### Density of states near the Fermi level and mean nearest-neighbour distance for a set of crystals of space group P4_2/mmc

For 13 crystals of space group P4_2/mmc we tabulate the density of states near the Fermi level and mean nearest-neighbour distance. These are computed results, obtained with r2SCAN using the unnamed plane-wave code. We include the mean atomic mass for comparison, but it is derived from the formula rather than from the calculations.

```json
[
  {"crystal": "LiO", "mean atomic mass (u)": 11, "DOS within 0.2 eV of the Fermi level (states/eV per atom)": 0.14, "mean nearest-neighbour distance (Å)": 1.90},
  {"crystal": "LiPbN", "mean atomic mass (u)": 76, "DOS within 0.2 eV of the Fermi level (states/eV per atom)": 0.20, "mean nearest-neighbour distance (Å)": 2.14},
  {"crystal": "CuS", "mean atomic mass (u)": 48, "DOS within 0.2 eV of the Fermi level (states/eV per atom)": 0.39, "mean nearest-neighbour distance (Å)": 2.29},
  {"crystal": "NiSe", "mean atomic mass (u)": 69, "DOS within 0.2 eV of the Fermi level (states/eV per atom)": 0.53, "mean nearest-neighbour distance (Å)": 2.31},
  {"crystal": "CuSe", "mean atomic mass (u)": 71, "DOS within 0.2 eV of the Fermi level (states/eV per atom)": 0.35, "mean nearest-neighbour distance (Å)": 2.41},
  {"crystal": "CuPbAs", "mean atomic mass (u)": 115, "DOS within 0.2 eV of the Fermi level (states/eV per atom)": 0.18, "mean nearest-neighbour distance (Å)": 2.50},
  {"crystal": "LiPbP", "mean atomic mass (u)": 82, "DOS within 0.2 eV of the Fermi level (states/eV per atom)": 0.16, "mean nearest-neighbour distance (Å)": 2.55},
  {"crystal": "Ti2AlW", "mean atomic mass (u)": 77, "DOS within 0.2 eV of the Fermi level (states/eV per atom)": 1.38, "mean nearest-neighbour distance (Å)": 2.56},
  {"crystal": "TiPtMo2", "mean atomic mass (u)": 109, "DOS within 0.2 eV of the Fermi level (states/eV per atom)": 1.21, "mean nearest-neighbour distance (Å)": 2.56},
  {"crystal": "PtTe", "mean atomic mass (u)": 161, "DOS within 0.2 eV of the Fermi level (states/eV per atom)": 0.09, "mean nearest-neighbour distance (Å)": 2.61},
  {"crystal": "Ta2AlW", "mean atomic mass (u)": 143, "DOS within 0.2 eV of the Fermi level (states/eV per atom)": 1.13, "mean nearest-neighbour distance (Å)": 2.62},
  {"crystal": "LiPbAs", "mean atomic mass (u)": 96, "DOS within 0.2 eV of the Fermi level (states/eV per atom)": 0.18, "mean nearest-neighbour distance (Å)": 2.63},
  {"crystal": "KPbAs", "mean atomic mass (u)": 107, "DOS within 0.2 eV of the Fermi level (states/eV per atom)": 0.53, "mean nearest-neighbour distance (Å)": 2.99}
]
```

The largest mean nearest-neighbour distance in the table belongs to KPbAs, at 2.99 Å, and the smallest to LiO, at 1.90 Å. As a general trend, a crystal with a larger mean nearest-neighbour distance tends to have a higher mean atomic mass too.

One case running against this is LiPbAs, whose mean nearest-neighbour distance (2.63 Å) exceeds that of CuPbAs (2.50 Å) while its mean atomic mass (96 u) is lower than that of CuPbAs (115 u). With mean nearest-neighbour distances of 2.61 Å and 2.63 Å, PtTe and LiPbAs are close in this respect, yet the mean atomic mass is 161 u for the one and 96 u for the other.